**Crystals of space group Pnma: minimum direct gap and volume per atom**

Each row of the table belongs to one of 12 crystals of space group Pnma and gives minimum direct gap and volume per atom, calculated with WC in SIESTA.

| crystal | minimum direct gap (eV) | volume per atom (Å³) |
|---|---|---|
| KBaI3 | 4.06 | 47.0 |
| PbI2 | 2.38 | 36.7 |
| PbBr2 | 3.11 | 29.9 |
| PbCl2 | 3.75 | 25.4 |
| SnS | 0.67 | 23.9 |
| PbF2 | 4.42 | 15.8 |
| SrH2 | 3.76 | 14.3 |
| HfPbO3 | 2.64 | 13.8 |
| PbCO3 | 3.17 | 13.3 |
| CaTiO3 | 2.41 | 11.1 |
| LiO | 2.76 | 8.3 |
| MgH2 | 3.20 | 8.2 |

Of the crystals in the table, PbF2 has the largest minimum direct gap, 4.42 eV, and SnS the smallest minimum direct gap, 0.67 eV. The minimum direct gap does not follow the volume per atom in any clear way across these crystals.